### Densities of states near the Fermi level across crystals of space group Cmcm

Using VASP 6.6.1 with r2SCAN+rVV10, we obtained the densities of states near the Fermi level of 11 crystals of space group Cmcm, listed in the table below. The crystal structures had been relaxed with PBE before these calculations. No calculation was needed for the mean atomic mass, which follows from the formula.

\begin{tabular}{lrr}
\hline
crystal & DOS within 0.2 eV of the Fermi level (states/eV per atom) & mean atomic mass (u) \\
\hline
TiSi2 & 0.252 & 35 \\
NiB & 0.280 & 35 \\
SrSi & 0.320 & 58 \\
LaNiSi2 & 0.411 & 63 \\
CaAg & 0.552 & 74 \\
TaSi2 & 0.374 & 79 \\
InCd2N & 0.233 & 88 \\
InCd2P & 0.222 & 93 \\
WSiGe & 0.115 & 95 \\
YRe2SiC & 0.423 & 100 \\
LuRe2SiC & 0.414 & 117 \\
\hline
\end{tabular}

The density of states near the Fermi level and the mean atomic mass show no clear relation in this table.